Calculations with UPET 0.3.1 at the PET-MAD-S 1.6+D3(BJ) level furnish the mean nearest-neighbour distance and density of the 15 crystals of space group R-3 collected in the following table. The mean atomic mass is not a result of the calculations but follows directly from the chemical formula.

\begin{tabular}{lrrr}
\hline
crystal & mean atomic mass (u) & mean nearest-neighbour distance (Å) & density (g/cm³) \\
\hline
LiAsH6 & 11 & 1.65 & 2.08 \\
Li8TiO6 & 13 & 1.90 & 2.77 \\
Li8SnO6 & 18 & 1.90 & 3.52 \\
Li8HfO6 & 22 & 1.91 & 4.26 \\
Li8PbO6 & 24 & 1.91 & 4.43 \\
Ge2H2O3 & 28 & 1.61 & 3.48 \\
ScCl3 & 38 & 2.49 & 2.43 \\
MgSnO3 & 38 & 2.03 & 5.67 \\
Sr3WO6 & 54 & 2.09 & 5.70 \\
La2TiPbO6 & 63 & 2.10 & 7.09 \\
MgSbSe3 & 77 & 2.55 & 4.92 \\
Hf8O13 & 78 & 2.07 & 9.25 \\
AgBiP2Se6 & 85 & 2.33 & 5.54 \\
LaI3 & 130 & 3.17 & 4.48 \\
BiI3 & 147 & 3.08 & 5.79 \\
\hline
\end{tabular}

Taken as a whole, the table shows the mean atomic mass increasing with the mean nearest-neighbour distance, albeit not in every case. Compare ScCl3 with Hf8O13: the mean nearest-neighbour distance is larger for ScCl3 (2.49 Å, against 2.07 Å), whereas the mean atomic mass is lower (38 u, against 78 u). At 3.17 Å, the mean nearest-neighbour distance of LaI3 is the largest in the table, whereas that of Ge2H2O3, at 1.61 Å, is the smallest.